The 18 crystals that contain cobalt in the table are listed with their density and mean nearest-neighbour distance. These were obtained from calculations with PBE in the unnamed code. The calculations leave open whether each of these crystals can be made. Some have so far only been described on paper.

| crystal | structure | density (g/cm³) | mean nearest-neighbour distance (Å) |
|---|---|---|---|
| Y2Ga8Co | P4/mmm | 6.567 | 2.7635 |
| TiCo3Ru3Mo | Pm | 10.011 | 2.5767 |
| CoWSi2 | P4/mmm | 9.744 | 2.5482 |
| Fe3CoCuPd | Amm2 | 8.869 | 2.5307 |
| Fe3CoNiPt | Amm2 | 10.830 | 2.5283 |
| FeCoNiPd | R3m | 9.324 | 2.5199 |
| Al4Co | P-1 | 3.809 | 2.5161 |
| Fe3CoNi2 | C2/m | 8.399 | 2.4968 |
| Ti2Co2SbAs | P-4m2 | 7.141 | 2.4819 |
| Al4Fe2CoNi | P4/mmm | 5.955 | 2.4724 |
| MnFe2Co | Imm2 | 8.214 | 2.4506 |
| TiCoPt3Si10 | R3m | 6.829 | 2.4256 |
| Co3RuSiGe | Pm | 8.851 | 2.3594 |
| Co2PtSi6 | Immm | 6.373 | 2.3460 |
| CoNi2RuSi8 | R-3m | 5.091 | 2.3451 |
| CoNi2Si6 | Immm | 4.861 | 2.3241 |
| AlCo2Ni2Si7 | Fmm2 | 4.799 | 2.3218 |
| ScCoO3 | R-3c | 5.255 | 1.9340 |

Highest value of density: Fe3CoNiPt, 10.830 g/cm³. Lowest value: Al4Co, 3.809 g/cm³. The mean nearest-neighbour distance and the density tend to rise together. Compare Al4Co with Co3RuSiGe: the mean nearest-neighbour distance is 2.5161 Å and 2.3594 Å, so Al4Co has the larger mean nearest-neighbour distance. The density of Al4Co (3.809 g/cm³) is nevertheless lower than that of Co3RuSiGe (8.851 g/cm³). Y2Ga8Co and FeCoNiPd deviate too: the larger mean nearest-neighbour distance belongs to Y2Ga8Co (2.7635 Å, against 2.5199 Å for FeCoNiPd), but so does the lower density (6.567 g/cm³, against 9.324 g/cm³). With mean nearest-neighbour distance values of 2.3594 Å and 2.3451 Å, Co3RuSiGe and CoNi2RuSi8 are nearly alike in this respect, yet their density is 8.851 g/cm³ and 5.091 g/cm³, respectively. Averaged over the 3 crystals that contain aluminium, the density is 4.854 g/cm³. Averaged over the others, it is 7.757 g/cm³.